**Computed values of band gap and bulk modulus: crystals of two elements**

Calculations with PBE+D3(BJ) in the unnamed code gave the band gap and bulk modulus shown here for 7 crystals of two elements. The mean atomic mass follows directly from the formula of each crystal and is not a result of the calculations.

```
crystal               band gap (eV)  mean atomic mass (u)  bulk modulus (GPa)
Na2S (antifluorite)            2.64                    26                  32
SiS2 (Ibam)                    2.64                    31                  12
K2O (antifluorite)             1.90                    31                  31
K2S (antifluorite)             2.45                    37                  20
Al2Cu (I4/mcm)                 0.00                    39                 111
Li2Te (antifluorite)           2.40                    47                  30
HfB2 (AlB2 type)               0.00                    67                 259
```

A larger band gap mostly goes with a lower mean atomic mass in this set. Against the trend, K2S, although its band gap (2.45 eV) is larger than that of K2O (1.90 eV), has a mean atomic mass of 37 u, which is higher than the 31 u of K2O. The 3 crystals that contain sulfur have a mean band gap of 2.58 eV, the remaining ones a mean of 1.07 eV.